The table below lists the density and volume per atom of 11 crystals that contain holmium, all calculated with SevenNet-l3i5 in SevenNet.

```
crystal	structure	density (g/cm³)	volume per atom (Å³)
HoPtBi	half-Heusler	12.4	25.381
HoPtBi	P4_2/mmc	11.9	26.393
HoBi	rock salt	9.9	31.494
Ho2ZnPd	P4/mmm	9.5	21.984
LaHo3N4	Pm-3m	9.2	15.621
Ho3YN4	Pm-3m	9.1	14.611
Ho3ScN4	Pm-3m	8.9	13.853
HoAs	rock salt	8.2	24.404
HoSb	rock salt	8.1	29.510
HoP	rock salt	7.3	22.424
Cs3HoBr6	Fm-3m	3.6	47.671
```

The highest density we found belongs to HoPtBi (half-Heusler), at 12.4 g/cm³. The lowest belongs to Cs3HoBr6, at 3.6 g/cm³. We looked for a link between the density and the volume per atom, but in this table there is no clear one. Density follows directly from two numbers: the mean atomic mass in u and the volume per atom in Å³. Their ratio times 1.6605 is the density in g/cm³. The series HoP 7.3 g/cm³, HoAs 8.2 g/cm³, HoSb 8.1 g/cm³, HoBi 9.9 g/cm³ swaps one element for the next one down its group, and the density goes up at some steps and down at others. The 3 crystals that contain bismuth have a mean density of 11.4 g/cm³, compared with 8.0 g/cm³ for the others.